# Table of ionisation energy, electron affinity and band gap: films that contain oxygen

The table gives ionisation energy, electron affinity and band gap for 11 films that contain oxygen, calculated with rSCAN in GPAW. The structures used here were relaxed in advance at the PBEsol level.

```json
[
  {"crystal": "TiO2(100)", "crystal structure": "P4_2/mnm", "film": "9.2 Å", "ionisation energy (eV)": 8.15, "electron affinity (eV)": 5.316, "band gap (eV)": 2.831},
  {"crystal": "AlGaO3(100)", "crystal structure": "C2/m", "film": "5.8 Å", "ionisation energy (eV)": 7.27, "electron affinity (eV)": 3.448, "band gap (eV)": 3.824},
  {"crystal": "Al2O3(001)", "crystal structure": "C2/m", "film": "10.9 Å", "ionisation energy (eV)": 6.98, "electron affinity (eV)": 3.530, "band gap (eV)": 3.449},
  {"crystal": "Lu2O3(0001)", "crystal structure": "P-3m1", "film": "5.7 Å", "ionisation energy (eV)": 6.79, "electron affinity (eV)": 2.811, "band gap (eV)": 3.977},
  {"crystal": "LiAlO2(001)", "crystal structure": "P4_12_12", "film": "9.4 Å", "ionisation energy (eV)": 6.68, "electron affinity (eV)": 2.197, "band gap (eV)": 4.487},
  {"crystal": "GaInO3(0001)", "crystal structure": "R-3", "film": "18.8 Å", "ionisation energy (eV)": 6.56, "electron affinity (eV)": 4.243, "band gap (eV)": 2.319},
  {"crystal": "Ga2O3(0001)", "crystal structure": "R-3c", "film": "4.5 Å", "ionisation energy (eV)": 6.56, "electron affinity (eV)": 3.552, "band gap (eV)": 3.009},
  {"crystal": "HfO2(100)", "crystal structure": "P4_2/nmc", "film": "10.7 Å", "ionisation energy (eV)": 6.04, "electron affinity (eV)": 1.764, "band gap (eV)": 4.276},
  {"crystal": "Sc2GaInO6(10-10)", "crystal structure": "P-3m1", "film": "11.7 Å", "ionisation energy (eV)": 5.67, "electron affinity (eV)": 3.188, "band gap (eV)": 2.480},
  {"crystal": "ZnO(001)", "crystal structure": "rock salt", "film": "4.3 Å", "ionisation energy (eV)": 5.43, "electron affinity (eV)": 4.100, "band gap (eV)": 1.331},
  {"crystal": "GaInCu2O4(10-10)", "crystal structure": "P-3m1", "film": "13.6 Å", "ionisation energy (eV)": 5.11, "electron affinity (eV)": 4.505, "band gap (eV)": 0.605}
]
```

On the whole, the electron affinity is smaller where the band gap is larger. One exception: TiO2(100) has a larger band gap than ZnO(001), 2.831 eV against 1.331 eV, but a larger electron affinity, 5.316 eV against 4.100 eV. Of the crystals listed, LiAlO2(001) has the largest band gap (4.487 eV). The smallest belongs to GaInCu2O4(10-10) (0.605 eV). Among the crystals, the 3 that contain indium average 1.801 eV in band gap. The others average 3.398 eV.